### Films that contain silicon: electron affinity, band gap and ionisation energy

Calculations with HSE06@PBE in GPAW 26.7.0 provided the electron affinity, band gap and ionisation energy for the 13 films that contain silicon in the following table. With LDA, the crystal structures had been relaxed prior to the calculations reported here.

| crystal | crystal structure | film | electron affinity (eV) | band gap (eV) | ionisation energy (eV) |
|---|---|---|---|---|---|
| SiSn(0001) | R-3m | 20.6 Å, H-capped | 3.638 | 1.13 | 4.772 |
| ZnSiN2(11-20) | R3m | 7.6 Å | 3.820 | 2.57 | 6.392 |
| SiGe4(100) | C2/m | 17.1 Å, H-capped | 3.403 | 1.33 | 4.731 |
| HfSiC2(11-20) | P3m1 | 6.7 Å | 2.171 | 1.98 | 4.150 |
| SiGe(001) | Pmma | 16.5 Å, H-capped | 3.513 | 1.37 | 4.883 |
| LiSi2N3(110) | Cmc2_1 | 4.6 Å | 1.564 | 4.58 | 6.144 |
| MgSiO3(001) | Pnma | 7.1 Å | 2.725 | 5.29 | 8.018 |
| In2Si2O7(110) | C2/m | 15.4 Å | 4.233 | 4.42 | 8.653 |
| ZrSiO4(110) | I4_1/amd | 9.3 Å | 2.598 | 6.48 | 9.073 |
| SiGe3(11-20) | R3m | 5.9 Å, H-capped | 2.874 | 2.11 | 4.984 |
| SiO2(001) | P4_32_12 | 5.2 Å | 3.682 | 5.30 | 8.985 |
| SiC(10-10) | wurtzite | 10.6 Å, H-capped | 1.874 | 3.70 | 5.570 |
| HfSiO4(010) | Cmmm | 12.9 Å | 4.960 | 3.56 | 8.525 |

Among these crystals, the largest band gap belongs to ZrSiO4(110), at 6.48 eV, and the smallest to SiSn(0001), at 1.13 eV. Crystals with a higher ionisation energy mostly have a larger band gap as well.

One case against the tendency: HfSiO4(010), with a higher ionisation energy than LiSi2N3(110) (8.525 eV against 6.144 eV), has a band gap of 3.56 eV, which is smaller than the 4.58 eV of LiSi2N3(110). Taking only the 5 crystals that contain oxygen, the mean band gap comes to 5.01 eV. The remaining crystals give 2.35 eV.